### Minimum optical phonon frequency and Young's modulus of crystals of three elements

The following 9 crystals of three elements are listed with their minimum optical phonon frequency and Young's modulus, as calculated with PBE in the program SIESTA 5.4.2. Mean atomic masses are given for reference. They follow from the chemical formulas and are not results of the calculations.

```
crystal   structure  min. optical phonon at Γ (cm⁻¹)  Young's modulus (GPa)  mean atomic mass (u)
Li2PdH4      I4/mmm                           202.17                  32.01                 17.76
K5ICl4       P4/mmm                           -45.18                  16.04                 46.42
Li2MgBi      P4/mmm                           127.96                  60.43                 61.79
CdPtCl6         R-3                            68.09                  40.77                 65.02
GaIn2P3          Cc                            55.49                  88.31                 65.38
Ir3RuO8         R-3                           185.97                 380.49                 67.14
Zn3Te2Se     P6_3mc                            24.57                  59.01                 88.39
YPd3Ge         P4mm                            50.60                  99.59                 96.16
W3P2C           R32                           121.54                 358.92                104.25
```

Crystals with a higher mean atomic mass tend to have a higher Young's modulus as well. One counterexample is Zn3Te2Se, whose mean atomic mass of 88.39 u is higher than that of GaIn2P3 (65.38 u), although its Young's modulus, 59.01 GPa, is lower than the 88.31 GPa of GaIn2P3.

In the table of phonon frequencies, negative values stand for imaginary frequencies, which indicate that the structure is not stable in this form.